We calculate the effective electron mass, minimum direct gap and formation energy of 11 crystals that contain lithium with PBEsol in SIESTA, and the table below gives the results. The formula alone gives the mean atomic mass, so this column is not a calculated result.

```
crystal	structure	mean atomic mass (u)	electron mass (mₑ)	minimum direct gap (eV)	formation energy (eV/atom)
LiGaSnS4	I-4	46.2	0.35	2.217	-0.77
Li3PS4	Pmn2_1	22.5	0.81	2.688	-0.99
Li8PbO6	R-3	23.9	0.64	2.291	-1.76
Li2CdSiSe4	I-4	58.8	0.24	2.584	-0.82
LiAlO2	P4_12_12	16.5	0.46	4.606	-2.73
Li2MgTa2O7	I4/mmm	42.7	0.42	2.645	-2.70
NaLi4Ag3S4	P-43m	41.9	0.19	1.103	-0.87
Li4MgP2	R-3m	16.3	0.16	0.747	-0.53
CaLiHfNbO6	F-43m	41.4	0.47	2.391	-3.00
LiSbTe2	R-3m	96.0	0.14	0.733	-0.46
Cs2LiGaCl6	P4/mmm	55.5	0.61	0.912	-1.76
```

LiSbTe2 gives the smallest minimum direct gap we find in this table, 0.733 eV, while LiAlO2 gives the largest minimum direct gap, 4.606 eV. We see minimum direct gap and formation energy move in opposite directions in most rows: a crystal with a larger minimum direct gap usually has a lower formation energy. The tendency does not hold for Li2CdSiSe4 and Cs2LiGaCl6. Although Li2CdSiSe4 has the larger minimum direct gap of the two, 2.584 eV against 0.912 eV, its formation energy of -0.82 eV/atom is higher than the -1.76 eV/atom of Cs2LiGaCl6. A close match in minimum direct gap (2.688 eV for Li3PS4, 2.645 eV for Li2MgTa2O7) does not carry over to the formation energy, which is -0.99 eV/atom for Li3PS4 and -2.70 eV/atom for Li2MgTa2O7. For the remaining crystals the mean minimum direct gap is 1.569 eV, while for the 4 that contain oxygen it is 2.983 eV.